**The lattice parameter a, band gap and density of crystals of space group R-3 that contain sulfur**

For 10 crystals of space group R-3 that contain sulfur we compute the lattice parameter a, band gap and density with PBEsol, using GPAW, and collect the results in the table below. The mean atomic mass does not come from the calculations. It follows directly from the formula.

| crystal | mean atomic mass (u) | a (Å) | band gap (eV) | density (g/cm³) |
|---|---|---|---|---|
| Cr2S3 | 40 | 5.787 | 0.2 | 4.227 |
| Li2NbOsS6 | 49 | 6.125 | 0.0 | 4.738 |
| LiNbS3 | 39 | 6.151 | 0.9 | 3.429 |
| MgTiS3 | 34 | 6.166 | 0.8 | 2.983 |
| AlInS3 | 48 | 6.277 | 1.5 | 4.074 |
| Li3SbS3 | 34 | 7.071 | 2.0 | 2.866 |
| CaMo6S8 | 58 | 9.051 | 0.0 | 5.425 |
| Mo6SnS8 | 63 | 9.059 | 0.0 | 5.882 |
| Mo6SbS8 | 64 | 9.075 | 0.0 | 5.972 |
| Mo6PbS8 | 69 | 9.081 | 0.0 | 6.338 |

The table shows a general tendency for the band gap to drop as the density grows. AlInS3 and MgTiS3 depart from the trend. With a density of 4.074 g/cm³, AlInS3 exceeds MgTiS3 (2.983 g/cm³), yet the band gap of AlInS3, 1.5 eV, is larger than that of MgTiS3, 0.8 eV. Averaged over the 4 crystals that contain molybdenum, the band gap is 0.0 eV. For the rest of the table it is 0.9 eV.

Band gaps calculated with PBEsol are usually smaller than measured ones.